### Table of band gap and minimum optical phonon frequency for crystals of space group Pmm2

The table lists band gap and minimum optical phonon frequency for 11 crystals of space group Pmm2, calculated with PBEsol in VASP.

| crystal | band gap (eV) | min. optical phonon at Γ (cm⁻¹) |
|---|---|---|
| CrMoN2 | 0.00 | 185.9 |
| MgZn3O4 | 1.14 | 92.1 |
| AgPtMo2 | 0.00 | 88.7 |
| Ca3SbP | 0.26 | 66.0 |
| Mg3ZnSeS3 | 2.52 | 64.5 |
| GaBSbAs | 0.00 | 63.0 |
| KYSO | 1.59 | 58.5 |
| Al2In2Sb3As | 0.32 | 37.1 |
| In4Sb3P | 0.00 | 36.4 |
| Be3HgSe2S2 | 1.44 | 33.7 |
| Al2In2Bi3P | 0.00 | 24.9 |

Of the crystals in the table, 3 contain sulfur. Their mean band gap is 1.85 eV, compared with 0.21 eV for the others. The values of minimum optical phonon frequency and band gap in the table are not related in a clear way.